Here you find 16 niobium-doped crystals with their density of states near the Fermi level and substitution energy, each calculated with PBE in SIESTA.

```
crystal    crystal structure                                                                 defect  DOS within 0.4 eV of the Fermi level (states/eV per atom)  substitution energy (eV)
MoN                 P6_3/mmc                                             Nb-doped, cell of 32 atoms                                                       0.43                     −1.42
HfV2MoO8                Cmmm                                             Nb-doped, cell of 24 atoms                                                       0.37                     −0.93
ZrTi2VC4                Pmmm                                             Nb-doped, cell of 32 atoms                                                       0.31                     −0.51
Zr2Rh3Mo                R-3m   Nb-doped, −1.5% biaxial strain in the (0001) plane, cell of 24 atoms                                                       0.92                      0.95
Al5Mo                   R-3c                                             Nb-doped, cell of 48 atoms                                                       0.24                     −0.19
Zr2HfN3                P-3m1                                             Nb-doped, cell of 24 atoms                                                       0.32                      1.40
TiAu                  P4/nmm                                             Nb-doped, cell of 32 atoms                                                       0.62                      0.60
Hf2Ti2C3N               R-3m                                             Nb-doped, cell of 32 atoms                                                       0.18                      0.35
HfTiSi4                 P2/c                                             Nb-doped, cell of 24 atoms                                                       0.29                     −0.13
Hf3TiN2                   Cc                                             Nb-doped, cell of 36 atoms                                                       0.46                      0.40
Ti2MoSi6                C222                                             Nb-doped, cell of 36 atoms                                                       0.32                     −0.22
Ta2WMoN4               P-6m2                                             Nb-doped, cell of 32 atoms                                                       0.31                     −2.04
TaB2                  P6/mmm  Nb-doped, +0.75% biaxial strain in the (0001) plane, cell of 24 atoms                                                       0.32                     −0.29
ReWO6                 P4/mmm                                             Nb-doped, cell of 32 atoms                                                       0.14                     −0.75
ZrP2                    Pnma                                             Nb-doped, cell of 24 atoms                                                       0.24                      1.42
TiN                rock salt                                             Nb-doped, cell of 32 atoms                                                       0.41                      1.57
```

The density of states near the Fermi level ranges from 0.14 states/eV per atom for Nb-doped ReWO6 up to 0.92 states/eV per atom for Nb-doped Zr2Rh3Mo. This set of crystals shows no clear link between density of states near the Fermi level and substitution energy. The defects here are neutral, and the pure elements serve as the reference for the exchanged atoms.